VASP 6.6.1 calculations with r2SCAN give the band gap and effective electron mass of the 14 crystals that contain selenium listed here. The mean atomic mass is not a calculated result but follows from the formula.

<table>
<tr><th>crystal</th><th>structure</th><th>mean atomic mass (u)</th><th>band gap (eV)</th><th>electron mass (mₑ)</th></tr>
<tr><td>Zn3Cd2Te3Se2</td><td>Cm</td><td>96</td><td>1.2</td><td>0.104</td></tr>
<tr><td>In2Se3</td><td>P6_1</td><td>93</td><td>1.6</td><td>0.160</td></tr>
<tr><td>HfTiSe4</td><td>P2_1</td><td>90</td><td>0.3</td><td>0.760</td></tr>
<tr><td>InAgSeS</td><td>I2_12_12_1</td><td>83</td><td>0.6</td><td>0.097</td></tr>
<tr><td>HfSn3Se4S4</td><td>R-3m</td><td>82</td><td>0.4</td><td>0.392</td></tr>
<tr><td>Na2HgSnSe3S</td><td>Cm</td><td>79</td><td>0.8</td><td>0.171</td></tr>
<tr><td>ZnGa4CdSe8</td><td>C2</td><td>78</td><td>1.9</td><td>0.167</td></tr>
<tr><td>Ge4Se7S</td><td>C2</td><td>73</td><td>2.0</td><td>1.170</td></tr>
<tr><td>NbCu3Se3S</td><td>R3m</td><td>69</td><td>1.6</td><td>1.094</td></tr>
<tr><td>In6Te2SeS12</td><td>I4/m</td><td>67</td><td>1.8</td><td>0.317</td></tr>
<tr><td>MgZnSe2</td><td>Cm</td><td>62</td><td>2.6</td><td>0.177</td></tr>
<tr><td>MgZn4SeS4</td><td>R3m</td><td>49</td><td>2.2</td><td>0.194</td></tr>
<tr><td>Mg3SeS2</td><td>Cm</td><td>36</td><td>3.7</td><td>0.259</td></tr>
<tr><td>Si3GeSeN4O</td><td>P1</td><td>31</td><td>4.2</td><td>0.707</td></tr>
</table>

Where the band gap is larger, the mean atomic mass is usually lower. Counter to this, the mean atomic mass of Zn3Cd2Te3Se2 (96 u) is higher than that of HfSn3Se4S4 (82 u), although Zn3Cd2Te3Se2 has the larger band gap (1.2 eV against 0.4 eV). A further exception is In2Se3: its band gap is larger than that of Na2HgSnSe3S (1.6 eV vs. 0.8 eV), yet its mean atomic mass is higher (93 u vs. 79 u). Extremes of band gap: Si3GeSeN4O at 4.2 eV and HfTiSe4 at 0.3 eV. Averaged over the 3 crystals that contain magnesium, the band gap is 2.8 eV. The remaining crystals average 1.5 eV.